# Density of states near the Fermi level and work function across films with (001) faces

Here are 13 films with (001) faces with their density of states near the Fermi level and work function. These values come from LDA calculations run in VASP 6.6.1. Before these calculations, the structures had been relaxed with a different method, r2SCAN.

```
crystal	crystal structure	film	DOS within 0.2 eV of the Fermi level (states/eV per atom)	work function (eV)
CuAg(001)	P4/nmm	21.5 Å	0.29	4.8
LaNiSi2(001)	Cmcm	8.2 Å	0.63	4.0
PaC2(001)	I4/mmm	9.1 Å	0.84	4.7
TiSi(001)	Pnma	5.0 Å	1.27	4.5
Ba2MoO4(001)	I4/mmm	20.2 Å	0.44	1.2
YS(001)	rock salt	10.9 Å	0.52	2.8
ThSb(001)	rock salt	18.9 Å	0.82	3.7
CaBi2(001)	Cmcm	11.3 Å	0.69	4.1
HfTa2Si6(001)	C222	13.3 Å	0.51	4.4
ZrN(001)	rock salt	4.6 Å	0.50	2.9
NiPdSiGe(001)	P2_1	16.7 Å	0.41	4.8
TiTa2Si3Ge3(001)	C2	20.0 Å	0.51	4.5
Mo(001)	bcc	7.8 Å	1.38	4.3
```

There is no clear trend linking density of states near the Fermi level and work function among the entries here. Although YS(001) and TiTa2Si3Ge3(001) nearly match in density of states near the Fermi level (0.52 states/eV per atom, 0.51 states/eV per atom), their work function values of 2.8 eV and 4.5 eV are clearly apart.